The following 7 crystals of space group R3m that contain nitrogen are listed with their band gaps, as calculated with LDA in the program FLEUR. Before these calculations, the structures were relaxed with a different method, rev-vdW-DF2. The column for mean atomic mass is derived from the formula rather than from the calculations.

```
crystal,band gap (eV),mean atomic mass (u)
GaInSbN,0.0,80.1
AlGaSbN,0.0,58.1
BSbN2,0.0,40.1
BAsN2,1.4,28.4
ScBN2,2.4,20.9
AlBN2,3.1,16.5
BN,3.9,12.4
```

Of the crystals listed, 3 contain antimony. Their mean band gap is 0.0 eV, while that of the others is 2.7 eV. There is a tendency for the mean atomic mass to be lower where the band gap is larger.